Point defects in crystals that contain indium: defect formation energy and maximum gap near the Fermi level

For 16 point defects in crystals that contain indium, defect formation energy and maximum gap near the Fermi level were calculated with PBEsol using VASP 6.6.1. The results are given below.

| crystal | crystal structure | defect | defect formation energy (eV) | max. gap near the Fermi level (eV) |
|---|---|---|---|---|
| ScInCu2O4 | P-3m1 | In vacancy, −1% biaxial strain in the (0001) plane, cell of 31 atoms | 5.95 | 1.56 |
| Ga2InN3 | I-4m2 | In vacancy, cell of 29 atoms | 5.80 | 0.37 |
| Ga5InP6 | Cm | Ga vacancy (site 3 of 3), cell of 35 atoms | 4.32 | 1.30 |
| In2Ag3BiO6 | C2/m | O vacancy (site 2 of 2), cell of 35 atoms | 3.34 | 0.96 |
| Sc3In2N5 | C2/m | N interstitial, cell of 31 atoms | 3.15 | 0.25 |
| GaInP2 | R3m | Ga vacancy, cell of 27 atoms | 3.08 | 0.44 |
| YSc2InN4 | P2/m | N vacancy (next to 2 In, 3 Sc and 1 Y), cell of 31 atoms | 2.41 | 0.32 |
| ScInN2 | P3m1 | N interstitial, cell of 37 atoms | 2.23 | 0.79 |
| In3AsP2 | Imm2 | P-on-In antisite (next to 1 As and 3 P), cell of 30 atoms | 2.21 | 0.27 |
| AlGa2InO6 | R3 | H interstitial, cell of 41 atoms | 1.95 | 2.52 |
| Sc2AlIn2N5 | R3m | H interstitial, cell of 41 atoms | 1.91 | 1.77 |
| Al3In2Sb3As2 | Cm | As-on-In antisite (next to 4 Sb), cell of 30 atoms | 1.09 | 0.58 |
| AlIn3S6 | R3 | H interstitial, cell of 31 atoms | 1.01 | 0.97 |
| Al3InO6 | R3 | Li interstitial, cell of 41 atoms | 0.98 | 3.40 |
| Al3Ga2InAs2P4 | P1 | Ga-on-Al antisite (site 2 of 3), cell of 36 atoms | 0.31 | 1.29 |
| AlGaIn2AsP3 | Amm2 | P-on-As antisite, cell of 32 atoms | -0.21 | 0.76 |

In this table, defect formation energy and maximum gap near the Fermi level appear unrelated.

The energies below are for neutral defects and assume that atoms are exchanged with the pure elements.